Below are 10 crystals that contain copper with their densities of states near the Fermi level, calculated with PBE using CP2K 2026.2. The structures come from an earlier relaxation with PBEsol. The mean atomic mass comes straight from the formula, not from the calculations.

<table>
<tr><th>crystal</th><th>mean atomic mass (u)</th><th>DOS within 0.2 eV of the Fermi level (states/eV per atom)</th></tr>
<tr><td>CuSiB (P6_3/mmc)</td><td>34.15</td><td>0.157</td></tr>
<tr><td>KCuMoN2 (P-4m2)</td><td>45.32</td><td>0.558</td></tr>
<tr><td>Al2Cu3 (R-3m)</td><td>48.92</td><td>0.292</td></tr>
<tr><td>Zn3Cu3P4 (P-43m)</td><td>51.07</td><td>0.396</td></tr>
<tr><td>TiCu2Ag (I-4m2)</td><td>70.71</td><td>0.820</td></tr>
<tr><td>Cu3AsSe4 (I-42m)</td><td>72.68</td><td>0.348</td></tr>
<tr><td>CuGeSe3 (R3c)</td><td>74.62</td><td>0.538</td></tr>
<tr><td>CuAgSn8 (C222)</td><td>112.11</td><td>0.457</td></tr>
<tr><td>CuAuSn2 (P-6m2)</td><td>124.48</td><td>0.337</td></tr>
<tr><td>Cu3Au3Sn2 (R-3m)</td><td>127.37</td><td>0.255</td></tr>
</table>

Sorting by density of states near the Fermi level leaves the mean atomic mass scattered without a visible pattern. TiCu2Ag has the highest density of states near the Fermi level in the table, at 0.820 states/eV per atom. CuSiB has the lowest density of states near the Fermi level, at 0.157 states/eV per atom.